## Status of the band gaps calculations for crystals of three elements

I have now computed band gaps for 9 crystals of three elements with RPBE, running Quantum ESPRESSO 7.5, and the results are collected in the following table. The crystal structures used here had already been relaxed with LDA before I ran these calculations. I list the mean atomic mass for reference. It comes from the chemical formula, not from the calculations.

```
crystal   structure  mean atomic mass (u)  band gap (eV)
FePd3Pt4      P-4m2                144.43            0.0
TiSiGe         C2/c                 49.53            0.0
HfTiN2        P-6m2                 63.59            0.0
AlNi2Bi      Pmn2_1                 88.34            0.0
Al2SbAs         R3m                 62.66            0.6
Al2AsP          R3m                 39.96            1.4
MgTiO3          R-3                 24.03            3.8
MgSiO3         C2/c                 20.08            5.1
MgSiO3         Pbcn                 20.08            5.2
```

The mean band gap differs between the two groups, at 4.7 eV for the 3 crystals that contain oxygen and 0.3 eV for all others. Broadly, a crystal with a larger band gap has a lower mean atomic mass in these results. The trend fails for Al2SbAs and TiSiGe. Al2SbAs leads in band gap, 0.6 eV to 0.0 eV, and yet its mean atomic mass of 62.66 u is higher than the 49.53 u of TiSiGe.